Overview of density, mean nearest-neighbour distance and minimum direct gap in crystals that contain lead

We ran HSE06 calculations in the unnamed plane-wave code for 17 crystals that contain lead, and the table shows the resulting density, mean nearest-neighbour distance and minimum direct gap. The mean atomic mass column needs no calculation of its own, since the formula fixes it.

| crystal | structure | mean atomic mass (u) | density (g/cm³) | mean nearest-neighbour distance (Å) | minimum direct gap (eV) |
|---|---|---|---|---|---|
| PbS | rock salt | 120 | 7.474 | 2.9844 | 0.86 |
| Hg3PbTe4 | P-43m | 165 | 7.108 | 2.8993 | 1.14 |
| Sr3PbO4 | Pm-3m | 67 | 6.438 | 2.5823 | 2.17 |
| SiPbAs2 | I-42d | 96 | 6.399 | 2.5214 | 0.47 |
| MgBePb2As4 | I-4 | 93 | 5.976 | 2.4283 | 0.38 |
| BaPb3O4 | I4mm | 103 | 7.530 | 2.3245 | 3.33 |
| Ba3Zr2PbO9 | P-3m1 | 63 | 6.996 | 2.2668 | 4.83 |
| SnPb3O6 | R-3 | 84 | 9.721 | 2.1760 | 2.56 |
| ScTaPb2O6 | Fm-3m | 74 | 9.127 | 2.1677 | 3.65 |
| MgCdPb2N4 | I-4 | 76 | 7.956 | 2.1408 | 0.26 |
| ScTaPb2O6 | P2_1/c | 74 | 9.188 | 2.1152 | 3.64 |
| HfPbO3 | R3m | 87 | 9.974 | 2.1068 | 4.18 |
| SnPbO3 | R3m | 75 | 9.005 | 2.1058 | 4.04 |
| PbTiO3 | P4mm | 61 | 7.406 | 1.9665 | 3.96 |
| NiPbO2 | Cmcm | 74 | 7.350 | 1.9465 | 2.64 |
| SiSnPb2O8 | Immm | 57 | 8.115 | 1.9129 | 1.67 |
| BePbN2 | I-42d | 61 | 8.670 | 1.8910 | 1.19 |

- The mean nearest-neighbour distance spans from 1.8910 Å for BePbN2 up to 2.9844 Å for PbS.
- There is a general trend in the table for the mean atomic mass to be higher where the mean nearest-neighbour distance is larger.
- An example that goes the other way: the mean nearest-neighbour distance of Sr3PbO4 (2.5823 Å) is larger than that of HfPbO3 (2.1068 Å), and still Sr3PbO4 has a lower mean atomic mass, 67 u compared with 87 u.
- Ba3Zr2PbO9 likewise does not follow the tendency when set against SnPbO3. With 2.2668 Å, its mean nearest-neighbour distance is larger than the 2.1058 Å of SnPbO3, while its mean atomic mass is lower, at 63 u compared with 75 u.